For 9 crystals of space group Cm, the Poisson's ratio, minimum optical phonon frequency and bulk modulus were calculated with SevenNet-l3i5+D3(BJ) using SevenNet 0.13.0. The results are collected in the following table.

```
crystal      Poisson's ratio  min. optical phonon at Γ (cm⁻¹)  bulk modulus (GPa)
Ga6TeSe5              0.2953                            43.63                  28
Ga3In3Se4S2           0.3183                            36.21                  29
Al2GaIn3Sb6           0.3559                            28.84                  44
Mo4Te3SeS4            0.3577                            13.05                  49
AlInSe3               0.3290                            34.40                  51
WMo2Se3S3             0.2914                            80.79                  62
AlInS3                0.3166                            48.45                  62
AlInO3                0.2725                            91.33                 113
In2SiGeO7             0.3274                            97.93                 129
```

The minimum optical phonon frequency and the bulk modulus show a broad tendency to go together. Crystals with a higher minimum optical phonon frequency mostly also have a higher bulk modulus. A counterexample is provided by Ga6TeSe5 and Mo4Te3SeS4. The former has the higher minimum optical phonon frequency, 43.63 cm⁻¹ as opposed to 13.05 cm⁻¹, but the lower bulk modulus, 28 GPa as opposed to 49 GPa. Among the entries, In2SiGeO7 has the highest bulk modulus, at 129 GPa, and Ga6TeSe5 has the lowest bulk modulus, at 28 GPa.